**Results for crystals of three elements: mean nearest-neighbour distance, formation energy and density**

We calculated mean nearest-neighbour distance, formation energy and density for 12 crystals of three elements with MACE-MPA-0 in MACE 0.3.16, and the results are collected in the table below. Mean atomic mass is listed for reference only. It comes from the formula, not from the calculations.

<table>
<tr><th>crystal</th><th>structure</th><th>mean nearest-neighbour distance (Å)</th><th>formation energy (eV/atom)</th><th>density (g/cm³)</th><th>mean atomic mass (u)</th></tr>
<tr><td>Si2GeN4</td><td>I-42d</td><td>1.77</td><td>-0.70</td><td>4.2</td><td>26</td></tr>
<tr><td>Si5PbC6</td><td>P3m1</td><td>1.93</td><td>0.10</td><td>4.9</td><td>35</td></tr>
<tr><td>Ce2HfO6</td><td>P-3m1</td><td>2.26</td><td>-3.61</td><td>8.1</td><td>62</td></tr>
<tr><td>AlGaSe3</td><td>Cc</td><td>2.39</td><td>-0.73</td><td>4.3</td><td>67</td></tr>
<tr><td>ZnAl2Se4</td><td>I-4</td><td>2.43</td><td>-0.85</td><td>4.1</td><td>62</td></tr>
<tr><td>ZrMn4Al8</td><td>I4/mmm</td><td>2.58</td><td>-0.38</td><td>4.6</td><td>41</td></tr>
<tr><td>ZrNi4Sn</td><td>F-43m</td><td>2.58</td><td>-0.39</td><td>9.0</td><td>74</td></tr>
<tr><td>NdRh2As2</td><td>P4/nmm</td><td>2.62</td><td>-0.93</td><td>9.0</td><td>100</td></tr>
<tr><td>ZrCuGe2</td><td>P4/nmm</td><td>2.62</td><td>-0.49</td><td>7.4</td><td>75</td></tr>
<tr><td>TiVGe4</td><td>F222</td><td>2.62</td><td>-0.30</td><td>7.0</td><td>65</td></tr>
<tr><td>GaAlSb2</td><td>R3m</td><td>2.69</td><td>-0.17</td><td>4.7</td><td>85</td></tr>
<tr><td>La3In4Cl</td><td>I4/mcm</td><td>3.03</td><td>-0.87</td><td>6.6</td><td>114</td></tr>
</table>

- In most cases a higher mean atomic mass goes along with a larger mean nearest-neighbour distance.
- The trend breaks for AlGaSe3 and ZrMn4Al8. With 67 u against 41 u, the mean atomic mass of AlGaSe3 is higher, while its mean nearest-neighbour distance of 2.39 Å is smaller than the 2.58 Å of ZrMn4Al8.
- ZrNi4Sn and TiVGe4 do not follow the trend either. The mean atomic mass of ZrNi4Sn is higher (74 u versus 65 u), while its mean nearest-neighbour distance is smaller (2.58 Å versus 2.62 Å for TiVGe4).
- La3In4Cl comes out on top for mean nearest-neighbour distance with 3.03 Å, while Si2GeN4 sits at the bottom with 1.77 Å.